Below are the elastic constant C12, product of resistivity and mean free path, elastic constant C33 and elastic constant C44 for 6 crystals that contain aluminium. I obtained every value from PBEsol calculations run in the unnamed plane-wave code.

```
crystal   structure  C12 (GPa)  resistivity × mean free path (×10⁻¹⁶ Ω m²)  C33 (GPa)  C44 (GPa)
Al3NiCu        P3m1       81.6                                      14.418        294         87
TaAlCoCu       P4mm      153.1                                      11.537        258        132
LaAlGa        P-6m2       39.2                                      17.791         87         58
AlCu2Pt       I-4m2      156.8                                       9.181        234         79
Ti2AlPt        P3m1      117.5                                      13.751        305         71
AlCuIr         P3m1      132.6                                      10.264        358         63
```

I see a general tendency for a larger product of resistivity and mean free path to go with a lower elastic constant C12. I note an exception in TaAlCoCu compared with AlCuIr: its product of resistivity and mean free path is larger (11.537 ×10⁻¹⁶ Ω m² versus 10.264 ×10⁻¹⁶ Ω m²), while its elastic constant C12 is higher (153.1 GPa versus 132.6 GPa). Among these results, AlCu2Pt has the smallest product of resistivity and mean free path (9.181 ×10⁻¹⁶ Ω m²) and LaAlGa the largest product of resistivity and mean free path (17.791 ×10⁻¹⁶ Ω m²).